For 8 films that contain oxygen, the table gives the mean nearest-neighbour distance, ionisation energy, minimum direct gap and surface energy as obtained from PBEsol calculations carried out with Quantum ESPRESSO.

```
crystal          crystal structure    film  mean nearest-neighbour distance (Å)  ionisation energy (eV)  minimum direct gap (eV)  surface energy (J/m²)
SiGeO4(010)                     Pc  10.2 Å                                1.650                     8.0                      3.7                  1.284
MgZn5O6(10-10)                P31m  14.6 Å                                1.940                     6.3                      1.4                  1.063
HfTiO4(100)                   C2/m  10.1 Å                                1.938                     6.0                      2.6                  1.046
HfO2(010)                   Pca2_1   5.0 Å                                1.996                     7.2                      3.7                  1.811
LaScO3(10-10)             P6_3/mmc   9.7 Å                                2.102                     5.4                      3.2                  0.726
SnSiO4(010)                 P2_1/c   6.8 Å                                1.781                     7.9                      2.1                  1.122
TiO2(110)                 I4_1/amd   5.3 Å                                1.810                     7.3                      2.9                  1.065
CaAlInO4(11-20)                R3m   6.8 Å                                1.962                     5.2                      2.1                  0.719
```

As a rule, though not always, a crystal with a higher surface energy also has a higher ionisation energy. The trend does not hold for HfO2(010) and SnSiO4(010). With 1.811 J/m², HfO2(010) has the higher surface energy (against 1.122 J/m² for SnSiO4(010)), but its ionisation energy is lower: 7.2 eV against 7.9 eV. The ionisation energy ranges from 5.2 eV for CaAlInO4(11-20) to 8.0 eV for SiGeO4(010). With 1.046 J/m² and 1.065 J/m², HfTiO4(100) and TiO2(110) are close in surface energy, yet their ionisation energy is 6.0 eV and 7.3 eV respectively.